Crystals of two elements: mean nearest-neighbour distance and c-axis product of resistivity and mean free path

Here are the calculated mean nearest-neighbour distance and c-axis product of resistivity and mean free path of 13 crystals of two elements. Method: PBE+D3(BJ), run in VASP.

```
crystal,structure,mean nearest-neighbour distance (Å),c-axis product of resistivity and mean free path (×10⁻¹⁶ Ω m²)
AlIn,P4/mmm,3.03,5.07
VS2,P6_3/mmc,2.34,29.52
NbS2,CdI2 type,2.47,26.29
MoCl,R-3m,2.46,69.93
GaAg,WC type,2.78,10.52
TiTe2,CdI2 type,2.75,47.58
CaSi2,R-3m,2.61,35.40
TaS2,P6_3/mmc,2.47,74.41
NbTe2,P6_3/mmc,2.78,42.10
NiTe2,CdI2 type,2.58,12.43
ScCl,R-3m,2.57,47.83
AlCu,P4/mmm,2.57,6.59
SbI2,I4/mmm,3.29,51.87
```

The c-axis product of resistivity and mean free path is largest for TaS2, with 74.41 ×10⁻¹⁶ Ω m², and smallest for AlIn, with 5.07 ×10⁻¹⁶ Ω m². We see no clear link between the c-axis product of resistivity and mean free path and the mean nearest-neighbour distance here.